**Band gap, electron affinity and ionisation energy of sheets that contain selenium**

For 10 sheets that contain selenium, the table gives the band gap, electron affinity and ionisation energy as calculated with PBE+D3(BJ) in Quantum ESPRESSO 7.5.

| crystal | form | band gap (eV) | electron affinity (eV) | ionisation energy (eV) |
|---|---|---|---|---|
| GeSn3Se8 | 2 layers | 0.3 | 5.5 | 5.821 |
| GeSnSe4 | 2 layers | 0.0 | 5.6 | 5.707 |
| CdSbSe3 | single layer | 0.9 | 4.8 | 5.700 |
| Bi2Se3 | 3 layers | 0.4 | 5.1 | 5.493 |
| GaSe | turned 180°, Se over a hollow | 1.4 | 4.0 | 5.465 |
| MgIn2Se4 | 2 layers | 0.6 | 4.7 | 5.307 |
| P2Se3 | 2 layers | 1.6 | 3.7 | 5.276 |
| BiAsTe2Se | single layer | 0.8 | 4.4 | 5.125 |
| Bi2Te2Se | 3 layers | 0.4 | 4.6 | 4.993 |
| Sb4Te3Se3 | 2 layers | 0.4 | 4.1 | 4.480 |

Of all crystals listed, P2Se3 shows the largest band gap, at 1.6 eV, while GeSnSe4 shows the smallest, at 0.0 eV. The band gap and the electron affinity run in opposite directions, with a larger band gap generally going with a smaller electron affinity. The tendency does not hold for CdSbSe3 and Sb4Te3Se3. With a band gap of 0.9 eV, CdSbSe3 exceeds Sb4Te3Se3 (0.4 eV) in this respect, but its electron affinity of 4.8 eV is larger than that of Sb4Te3Se3, which is 4.1 eV.